### How crystals of three elements compare in minimum direct gap and maximum atomic spin moment

For 7 crystals of three elements, we calculated the minimum direct gap and maximum atomic spin moment. The calculations used LDA and were carried out in CP2K 2026.2. The crystal structures were relaxed beforehand with PBE. No calculation was needed for the mean atomic mass. The chemical formula fixes it.

| crystal | structure | minimum direct gap (eV) | mean atomic mass (u) | max. spin moment of an atom (μB) |
|---|---|---|---|---|
| Mn2BiCl | P-6m2 | 0.32 | 89 | 4.478 |
| Mn2SbCl | P-6m2 | 0.49 | 67 | 4.400 |
| Mn2PCl | P-6m2 | 0.62 | 44 | 4.038 |
| BiFeO3 | R3c | 1.12 | 63 | 3.860 |
| FeHO2 | Pnma | 0.50 | 22 | 3.836 |
| MnAlO3 | P-1 | 1.23 | 26 | 3.756 |
| Cr2SiO4 | Fddd | 1.51 | 28 | 3.454 |

The minimum direct gap and the maximum atomic spin moment mostly pull in opposite directions. A larger minimum direct gap usually comes with a smaller maximum atomic spin moment. Compare Mn2PCl with FeHO2. The minimum direct gap is 0.62 eV for Mn2PCl and 0.50 eV for FeHO2. The maximum atomic spin moment is 4.038 μB for Mn2PCl and 3.836 μB for FeHO2. So Mn2PCl has the larger minimum direct gap but the larger maximum atomic spin moment. At the top of the minimum direct gap scale sits Cr2SiO4, with 1.51 eV. At the bottom sits Mn2BiCl, with 0.32 eV.